So what's in the table: 7 crystals of space group Fmm2, with lattice parameter c, volume per atom and lattice parameter b for each, worked out using BEEF-vdW in VASP 6.6.1.

| crystal | c (Å) | volume per atom (Å³) | b (Å) |
|---|---|---|---|
| TiTa3Si2 | 8.71 | 16.0 | 8.75 |
| Ta3NbSi2 | 8.76 | 16.3 | 8.76 |
| HfTa3Si2 | 8.80 | 16.7 | 8.92 |
| Pb2SeS3 | 8.93 | 25.8 | 8.93 |
| ZrTa3Si2 | 8.82 | 16.9 | 8.95 |
| Pb2Se3S | 9.17 | 27.7 | 9.17 |
| AlCu2Sn3 | 9.45 | 20.3 | 9.43 |

Of all the crystals listed, Pb2Se3S comes out with the largest volume per atom, 27.7 Å³, while TiTa3Si2 has the smallest, 16.0 Å³. In most cases, a crystal with a larger lattice parameter c also has a larger volume per atom. AlCu2Sn3 and Pb2SeS3 don't follow the trend. The lattice parameter c of AlCu2Sn3 is 9.45 Å, that of Pb2SeS3 8.93 Å, yet AlCu2Sn3 has the smaller volume per atom: 20.3 Å³ against 25.8 Å³. In the series TiTa3Si2 16.0 Å³, ZrTa3Si2 16.9 Å³, HfTa3Si2 16.7 Å³, only one element changes down its group, but volume per atom goes up and down.